### Films with (100) faces: calculated electron affinity, band gap, mean nearest-neighbour distance and surface energy

The table below lists the electron affinity, band gap, mean nearest-neighbour distance and surface energy of 6 films with (100) faces. All values were calculated with PBEsol in VASP.

```
crystal       crystal structure    film  electron affinity (eV)  band gap (eV)  mean nearest-neighbour distance (Å)  surface energy (J/m²)
GeSnO4(100)               I-4m2   7.8 Å                     5.2          1.550                                 1.89                    0.8
CuSbS2(100)                Pnma   9.0 Å                     4.8          0.323                                 2.33                    0.4
CdPbS2(100)              Pmn2_1   3.9 Å                     3.9          1.359                                 2.55                    0.3
Ga2InP3(100)              I-4m2   3.9 Å                     3.8          1.543                                 2.32                    0.6
Al2GaN3(100)             Cmc2_1  14.1 Å                     3.1          2.785                                 1.87                    2.4
MgF2(100)                rutile   4.6 Å                     3.0          6.479                                 1.92                    0.8
```

The surface energy and the band gap tended to rise together: where the surface energy was higher, the band gap was usually larger as well. This did not hold for CuSbS2(100) and CdPbS2(100). The surface energy of CuSbS2(100), 0.4 J/m², exceeded that of CdPbS2(100), 0.3 J/m², but the band gap of CuSbS2(100) was smaller, at 0.323 eV against 1.359 eV. The largest band gap in the table was found for MgF2(100) (6.479 eV), the smallest for CuSbS2(100) (0.323 eV).